16 crystals of space group P6_3mc with their volume per atom, formation energy and density, calculated with PBEsol in VASP. The mean atomic mass is not a calculated result. It follows from the formula.

| crystal | mean atomic mass (u) | volume per atom (Å³) | formation energy (eV/atom) | density (g/cm³) |
|---|---|---|---|---|
| Ca2SiO4 | 25 | 13.71 | -2.94 | 2.979 |
| VAlO4 | 24 | 21.10 | -2.68 | 1.862 |
| Mg2ZnO3 | 27 | 11.86 | -2.30 | 3.780 |
| SiGeO4 | 27 | 18.90 | -2.22 | 2.412 |
| Mg2CdO3 | 35 | 13.29 | -2.11 | 4.351 |
| MgZn4O5 | 37 | 11.86 | -1.73 | 5.122 |
| ScAuGe | 105 | 18.19 | -0.79 | 9.570 |
| SmAuSn | 155 | 23.99 | -0.79 | 10.752 |
| CeAuSn | 152 | 23.94 | -0.71 | 10.537 |
| PbS | 120 | 26.20 | -0.49 | 7.582 |
| CeAgSn | 122 | 24.09 | -0.48 | 8.425 |
| CeHgSn | 153 | 25.09 | -0.46 | 10.137 |
| CeCuSn | 107 | 21.97 | -0.45 | 8.122 |
| ZnTlGe | 114 | 24.56 | 0.23 | 7.716 |
| AgCSN | 41 | 21.62 | 0.26 | 3.187 |
| TaSnC2 | 81 | 15.10 | 0.53 | 8.896 |

Crystals with a larger volume per atom mostly have a higher mean atomic mass. Against the trend, VAlO4 has a larger volume per atom than MgZn4O5, 21.10 Å³ against 11.86 Å³, while its mean atomic mass of 24 u is lower than the 37 u of MgZn4O5. Mean volume per atom: 12.34 Å³ for the 3 crystals that contain magnesium, 21.42 Å³ for the rest. Similar volume per atom, different mean atomic mass: CeCuSn has 21.97 Å³ and 107 u, AgCSN has 21.62 Å³ and 41 u.